# Crystals of four elements: mean nearest-neighbour distances

This entry collects mean nearest-neighbour distances of 10 crystals of four elements. We calculated everything with PBEsol, using VASP. The mean atomic mass is not a calculated result. It follows directly from the formula.

```
crystal     structure  mean nearest-neighbour distance (Å)  mean atomic mass (u)
HfTi2NbO8        Imm2                                 1.98                  41.3
AlGa2BAs4         R3m                                 2.31                  59.6
Hf2TiCN2       I4/mmm                                 2.19                  74.1
ZrTiV2N4         Pmm2                                 2.07                  37.1
Ti2NbCo8Cu       Pmm2                                 2.41                  60.3
RbAlSiO4         P6_3                                 1.85                  29.2
TiNbAlC           R3m                                 2.31                  44.9
CaHfZnIr        F-43m                                 2.88                 119.0
Na4ZrSnSe6         P1                                 2.71                  64.6
LaYTi2O6       P4/mmm                                 2.09                  42.0
```

The mean nearest-neighbour distance of CaHfZnIr is largest in the table at 2.88 Å, while that of RbAlSiO4 is smallest at 1.85 Å. On the whole, crystals with a larger mean nearest-neighbour distance also have a higher mean atomic mass, though not every pair follows this. Not every pair follows it. For Ti2NbCo8Cu the mean nearest-neighbour distance is 2.41 Å and for Hf2TiCN2 it is 2.19 Å, but the mean atomic mass of Ti2NbCo8Cu (60.3 u) is lower than that of Hf2TiCN2 (74.1 u).